Table of density, formation energy and mean nearest-neighbour distance for crystals of space group P2

For 18 crystals of space group P2, we calculated the density, formation energy and mean nearest-neighbour distance with PBEsol in VASP, and the results are listed in the table.

| crystal | density (g/cm³) | formation energy (eV/atom) | mean nearest-neighbour distance (Å) |
|---|---|---|---|
| InCu9Sn2 | 9.2 | 0.045 | 2.571 |
| ZnAgAuGeTe4 | 6.7 | -0.104 | 2.651 |
| Ti2Al5Ag | 4.4 | -0.164 | 2.746 |
| ZnCdW2Se8 | 7.5 | -0.180 | 2.502 |
| In8As5P3 | 5.3 | -0.195 | 2.582 |
| ZnHgTeSe | 7.8 | -0.240 | 2.551 |
| Ga8As5P3 | 4.9 | -0.344 | 2.392 |
| ZrVSi4 | 4.9 | -0.555 | 2.535 |
| ZrHfTi2Si4Ge4 | 6.8 | -0.572 | 2.597 |
| ZrTiV4Si12 | 4.7 | -0.581 | 2.493 |
| ZrMoSi4 | 5.7 | -0.588 | 2.560 |
| SiSnPb2O8 | 8.2 | -1.537 | 1.917 |
| Na6BiSbO8 | 4.9 | -1.589 | 2.143 |
| K5NaSb2O8 | 3.8 | -1.640 | 2.208 |
| SiGeCO6 | 3.1 | -1.766 | 1.495 |
| HfV2MoO8 | 5.9 | -2.537 | 1.938 |
| TaAl2PO8 | 6.0 | -2.710 | 1.777 |
| LaYTaNbO8 | 6.8 | -3.307 | 1.986 |

In most cases, going to a crystal with a larger mean nearest-neighbour distance also brings a higher formation energy. The tendency does not hold everywhere. Take ZrHfTi2Si4Ge4 and ZnCdW2Se8: ZrHfTi2Si4Ge4 has the larger mean nearest-neighbour distance, 2.597 Å against 2.502 Å, but its formation energy of -0.572 eV/atom is lower than the -0.180 eV/atom of ZnCdW2Se8. The highest formation energy in the table belongs to InCu9Sn2, at 0.045 eV/atom, and the lowest to LaYTaNbO8, at -3.307 eV/atom. It helps to group the crystals. Those that contain oxygen, 7 in all, have a mean formation energy of -2.155 eV/atom, while the others come to -0.316 eV/atom.